The ionisation energy, electron affinity and minimum direct gap of 15 films with (001) faces were calculated with VASP 6.6.1 at the HSE06 level and are collected in the table. The geometries used here come from an earlier relaxation with PBE.

```
crystal        crystal structure                     film  ionisation energy (eV)  electron affinity (eV)  minimum direct gap (eV)
ScN(001)               rock salt                   13.6 Å                   4.059                     3.1                     0.98
Sc3In2N5(001)                  –  11 Å, In at the surface                   4.402                     3.2                     1.44
Ge(001)                 P4_32_12         10.7 Å, H-capped                   5.383                     3.7                     1.74
PtSnSe(001)                P2_13                   12.7 Å                   5.485                     4.6                     0.95
NaBiO2(001)                 C2/c                    4.8 Å                   5.585                     2.1                     3.48
Si(001)                     C2/m          4.7 Å, H-capped                   5.745                     3.1                     2.87
CsGaS2(001)                 C2/c                   11.0 Å                   5.936                     2.3                     3.68
CdSbS2Cl(001)               Pnma                   19.2 Å                   5.946                     4.3                     1.66
CsCl(001)              rock salt                    7.1 Å                   6.709                     1.0                     5.72
CsI3(001)                   Pnma                    5.2 Å                   6.850                     3.8                     3.07
Cs2CdF4(001)              I4/mmm                   14.9 Å                   6.933                     1.1                     6.52
HfO2(001)               I4_1/amd                    7.9 Å                   6.948                     1.7                     5.35
KF(001)                        –    8 Å, K at the surface                   7.514                     0.9                     6.65
BiVO4(001)                I4_1/a                   11.8 Å                   8.159                     4.7                     3.49
ZnWO4(001)                  P2/c                    7.5 Å                   8.723                     4.5                     4.37
```

In most cases a crystal with a higher ionisation energy also has a larger minimum direct gap. Compare BiVO4(001) and CsCl(001): 8.159 eV against 6.709 eV for the ionisation energy, but 3.49 eV against 5.72 eV for the minimum direct gap, so the minimum direct gap of BiVO4(001) is smaller despite its higher ionisation energy.

The largest minimum direct gap belongs to KF(001) (6.65 eV), the smallest minimum direct gap to PtSnSe(001) (0.95 eV). The ionisation energy hardly separates CsI3(001) (6.850 eV) from Cs2CdF4(001) (6.933 eV), yet their minimum direct gaps are 3.07 eV and 6.52 eV.